## Crystals that contain silicon and their Fermi velocity and volume per atom

This table holds the Fermi velocity and volume per atom of 7 crystals that contain silicon. The numbers come from PBEsol calculations run in VASP. The column with mean atomic mass is not a result of the calculations. It follows directly from the formula.

\begin{tabular}{lrrrr}
\hline
crystal & structure & mean Fermi velocity (×10⁵ m/s) & mean atomic mass (u) & volume per atom (Å³) \\
\hline
NbCrSiC & Pmm2 & 2.4 & 46 & 12.02 \\
PtWSi & half-Heusler & 2.9 & 136 & 16.94 \\
CrMoSiC & R3m & 3.1 & 47 & 11.52 \\
Nb3Si & Cu3Au type & 3.3 & 77 & 16.53 \\
NiRuSiGe & P4mm & 4.9 & 65 & 12.40 \\
ZrWSi2 & Pmmm & 5.4 & 83 & 15.75 \\
SiC & Pmma & 7.4 & 20 & 10.64 \\
\hline
\end{tabular}

SiC has the smallest volume per atom of all entries. PtWSi has the largest volume per atom. Crystals with a higher mean atomic mass tend to have a larger volume per atom as well. The trend is not strict. For CrMoSiC the mean atomic mass is 47 u, for NbCrSiC it is 46 u. So CrMoSiC has the higher mean atomic mass. But the volume per atom of CrMoSiC (11.52 Å³) is smaller than that of NbCrSiC (12.02 Å³). 3 crystals in the table contain carbon. Their mean volume per atom is 11.39 Å³. For the others, the mean is 15.41 Å³.